All the values in the table below come from calculations, not measurements: r2SCAN in VASP 6.6.1 was used to work out the effective electron mass, formation energy, minimum direct gap and volume per atom of 10 crystals of three elements.

```
crystal             electron mass (mₑ)  formation energy (eV/atom)  minimum direct gap (eV)  volume per atom (Å³)
Hf3SnO8 (P-4m2)                  0.473                     −3.3380                      3.3                 11.06
LiAuCl2 (R-3m)                   0.388                     −0.9348                      1.9                 19.20
CdHg5Se6 (P1)                    0.455                     −0.3093                      1.1                 27.28
Zr3HfO8 (P-43m)                  1.363                     −3.7949                      4.7                 11.11
Cd7Te5Se2 (R3m)                  0.094                     −0.6024                      0.7                 33.38
GaAlAs2 (Pmc2_1)                 0.256                     −0.5330                      1.5                 22.82
BaPtS3 (P6_3/mmc)                0.420                     −1.1877                      1.2                 23.80
Hf3Ti2O10 (I4/mmm)               2.135                     −3.5164                      1.8                 10.10
CdSnO2 (P2_1/m)                  0.421                     −1.2535                      1.3                 17.17
Lu3InO6 (Pm)                     0.386                     −3.2799                      2.6                 14.06
```

Of the crystals in the table, Cd7Te5Se2 has the largest volume per atom, at 33.38 Å³, and Hf3Ti2O10 has the smallest, at 10.10 Å³. In most cases, a crystal whose formation energy is higher also has a larger volume per atom. Compare Hf3SnO8 with Zr3HfO8. Although Hf3SnO8 has the higher formation energy of the two (−3.3380 eV/atom and −3.7949 eV/atom), its volume per atom of 11.06 Å³ is smaller than the 11.11 Å³ of Zr3HfO8. Averaged over the 5 crystals that contain oxygen, the volume per atom is 12.70 Å³, compared with 25.30 Å³ for the remaining crystals.